Calculated minimum direct gaps of crystals of space group R3m

This table presents the minimum direct gaps of 11 crystals of space group R3m. The values were computed with HSE06 using VASP. The crystal structures used in these calculations had previously been relaxed with r2SCAN. Unlike the other columns, the mean atomic mass is determined by the formula alone and was not calculated.

| crystal | mean atomic mass (u) | minimum direct gap (eV) |
|---|---|---|
| ZnS | 48.72 | 3.43 |
| Ge2SiN4 | 32.77 | 3.30 |
| Zn3CdSe2S2 | 66.33 | 2.39 |
| BaAsH | 71.09 | 1.90 |
| Al7Sb3P4 | 48.43 | 1.14 |
| Cd4Te2SeS | 101.98 | 0.91 |
| AlCuS2 | 38.66 | 0.88 |
| In5As3P2 | 86.08 | 0.70 |
| TlSiP | 87.81 | 0.41 |
| AlGaSbAs | 73.35 | 0.17 |
| Ga2In5Sb7 | 111.85 | 0.16 |

The minimum direct gap ranges from 0.16 eV for Ga2In5Sb7 to 3.43 eV for ZnS. A higher mean atomic mass is usually accompanied by a smaller minimum direct gap in this table.

An exception is Zn3CdSe2S2 compared with AlCuS2. Its mean atomic mass is higher: 66.33 u versus 38.66 u. Its minimum direct gap is larger: 2.39 eV versus 0.88 eV. With mean atomic masses of 48.72 u and 48.43 u, ZnS and Al7Sb3P4 are almost alike in this respect, whereas their minimum direct gaps, 3.43 eV and 1.14 eV, are clearly apart.